The table lists the distance to the site's neighbours and change in volume per atom of 11 copper-doped crystals. All values were calculated with PET-OMat-S in UPET.

```
crystal	crystal structure	defect	mean distance to neighbours (Å)	change in volume (%)
PdTe2	CdI2 type	Cu-doped, cell of 27 atoms	2.742	-0.67
LiAg2	P-3m1	Cu-doped, cell of 27 atoms	2.792	-0.77
Nb2O5	C2/c	Cu-doped, cell of 42 atoms	2.013	-0.65
ScTi3Fe8	R3m	Cu-doped, cell of 36 atoms	2.461	0.00
Mg3MnTe4	P-4m2	Cu-doped, cell of 32 atoms	2.634	-1.54
TaNbAl6	Cmmm	Cu-doped, cell of 32 atoms	2.787	-0.64
GaFe2AgTe4	I-42m	Cu-doped, cell of 32 atoms	2.607	-0.72
LaZnNi	P-62m	Cu-doped, cell of 27 atoms	2.628	0.60
Sr3CrN3	P6_3/m	Cu-doped, cell of 28 atoms	2.062	-2.64
TiCrP	P-62m	Cu-doped, cell of 27 atoms	2.655	0.54
NiF2	rutile	Cu-doped, cell of 24 atoms	2.048	0.08
```

Here the change in volume per atom does not follow the distance to the site's neighbours in any clear pattern. With 2.634 Å and 2.655 Å, the distance to the site's neighbours of Cu-doped Mg3MnTe4 and Cu-doped TiCrP is nearly the same. The change in volume per atom of Cu-doped Mg3MnTe4 is −1.54 %, that of Cu-doped TiCrP is 0.54 %.